Effective hole mass, energy above the bulk and minimum direct gap calculated for single layers

We consider 15 single layers. Their effective hole mass, energy above the bulk and minimum direct gap were calculated at the rev-vdW-DF2 level with VASP and are listed in the table.

| crystal | hole mass (mₑ) | energy above the bulk (J/m²) | minimum direct gap (eV) |
|---|---|---|---|
| V2PbO6 | 3.290 | 0.7 | 2.216 |
| MgSnO2 | 1.613 | 0.4 | 2.244 |
| As4Te3S3 | 0.298 | 0.4 | 1.088 |
| Sb4Te2Se3S | 0.504 | 0.4 | 1.014 |
| Mo2SeS3 | 0.621 | 0.4 | 1.668 |
| W3Se2S4 | 0.454 | 0.4 | 1.809 |
| WMoSe4 | 0.552 | 0.4 | 1.507 |
| Mo4Se7S | 0.658 | 0.4 | 1.509 |
| WMoTe2S2 | 0.579 | 0.3 | 1.364 |
| ZnSnTe2 | 0.181 | 0.3 | 1.120 |
| GeSn2Se3S3 | 0.651 | 0.3 | 0.512 |
| SnSe2 | 0.364 | 0.3 | 1.036 |
| Ge2PBr | 0.529 | 0.3 | 1.222 |
| ZrNCl | 2.992 | 0.2 | 2.135 |
| HfSnO3 | 1.639 | 0.2 | 3.906 |

Crystals with a larger minimum direct gap tend to have a larger effective hole mass as well, although the trend is not strict. An example that departs from the trend is W3Se2S4. Its minimum direct gap of 1.809 eV lies above the 0.512 eV of GeSn2Se3S3, yet its effective hole mass is smaller: 0.454 mₑ against 0.651 mₑ. The values of the effective hole mass span a range between ZnSnTe2, at 0.181 mₑ, and V2PbO6, at 3.290 mₑ.